## Calculated shear modulus, minimum direct gap and bulk modulus for crystals of four elements

12 crystals of four elements. Columns: shear modulus, minimum direct gap and bulk modulus. Values calculated with LDA, run in the unnamed plane-wave code.

| crystal | shear modulus (GPa) | minimum direct gap (eV) | bulk modulus (GPa) |
|---|---|---|---|
| BaBiClO2 (Cmcm) | 23 | 3.295 | 50.16 |
| Mg6TeSe3S2 (P3m1) | 15 | 1.414 | 50.68 |
| SrBiClO2 (Cmcm) | 22 | 3.547 | 53.16 |
| PbBiClO2 (Cmcm) | 26 | 1.977 | 62.37 |
| Zn2HgSeS2 (Cm) | 27 | 0.686 | 74.75 |
| AlGa4In3P8 (R3m) | 44 | 0.953 | 81.13 |
| CaBiAsO6 (P312) | 54 | 2.017 | 113.36 |
| Y2ScGaN4 (R-3m) | 92 | 1.287 | 200.10 |
| Sc2AlInO6 (R3) | 94 | 3.731 | 201.51 |
| Na2TaNbO6 (P4/mmm) | 115 | 2.051 | 212.63 |
| SiGe2SnO8 (C2/m) | 140 | 2.165 | 249.06 |
| ZrSiGe2O8 (Cmm2) | 132 | 2.434 | 252.02 |

Sc2AlInO6 has the largest minimum direct gap in the table, 3.731 eV. Zn2HgSeS2 has the smallest, 0.686 eV. No clear relation between minimum direct gap and shear modulus in this table.

Minimum direct gap is almost the same for CaBiAsO6 and Na2TaNbO6, 2.017 eV and 2.051 eV. Shear modulus differs clearly: 54 GPa and 115 GPa. The 8 crystals that contain oxygen average 2.652 eV in minimum direct gap. The others average 1.085 eV.